The table lists the density, band gap and formation energy of 11 crystals that contain indium, as calculated with r2SCAN in VASP 6.6.1.

```
crystal,structure,density (g/cm³),band gap (eV),formation energy (eV/atom)
InSn3,I4/mmm,7.2,0.000,0.1708
InAgAu2,Amm2,13.9,0.000,-0.1350
InAuO,P4_222,8.8,0.000,-0.3058
Ga2InBi2As,Cm,6.8,0.000,-0.1265
InP,rock salt,5.8,0.000,-0.0905
In4As3P,I-42m,5.3,0.311,-0.3861
In4SbP3,P-43m,5.0,0.339,-0.2944
Ga5In3As8,Cm,5.4,0.410,-0.4146
AlIn3Sb4,P-43m,5.3,0.507,-0.2413
CsInMoS4,F-43m,2.0,0.994,-0.5812
AlIn3O6,R32,6.7,2.425,-2.1865
```

Crystals with a higher density mostly have a smaller band gap. Not all crystals follow this pattern. For AlIn3O6, the density is 6.7 g/cm³ and thus higher than the 5.0 g/cm³ of In4SbP3, while the band gap of AlIn3O6 (2.425 eV) is larger than that of In4SbP3 (0.339 eV). The crystals Ga2InBi2As and AlIn3O6 have nearly the same density (6.8 g/cm³ and 6.7 g/cm³) but clearly different values of band gap (0.000 eV and 2.425 eV).